### Computed effective electron mass and band gap for crystals of three elements

The effective electron mass and band gap reported here for 9 crystals of three elements are calculated values. They were obtained with FLEUR MaX-R8.1, using PBE. The geometries were not relaxed in these calculations but had been optimized earlier with r2SCAN.

| crystal | structure | electron mass (mₑ) | band gap (eV) |
|---|---|---|---|
| ScInN2 | P3m1 | 0.563 | 1.17 |
| LiNbO2 | P6_3/mmc | 1.760 | 1.66 |
| SrTiO3 | cubic perovskite | 0.568 | 1.87 |
| Sr2Cl2O | Cmmm | 0.596 | 3.46 |
| Sc3AlO6 | R-3 | 2.574 | 4.09 |
| BaClF | P4/nmm | 0.571 | 5.43 |
| HfSnC2 | P-4m2 | 0.306 | 0.60 |
| CaTiO3 | cubic perovskite | 0.548 | 1.92 |
| Sc2InN3 | P-3m1 | 0.524 | 1.02 |

The band gaps and effective electron masses in the table are broadly correlated: crystals with a larger band gap mostly show a larger effective electron mass. Counter to this tendency, the effective electron mass of BaClF (0.571 mₑ) is smaller than that of LiNbO2 (1.760 mₑ), even though the band gap of BaClF is larger (5.43 eV vs 1.66 eV). Averaged over the 5 crystals that contain oxygen, the effective electron mass is 1.209 mₑ. For the other crystals, the average is 0.491 mₑ. The effective electron mass ranges from 0.306 mₑ for HfSnC2 to 2.574 mₑ for Sc3AlO6.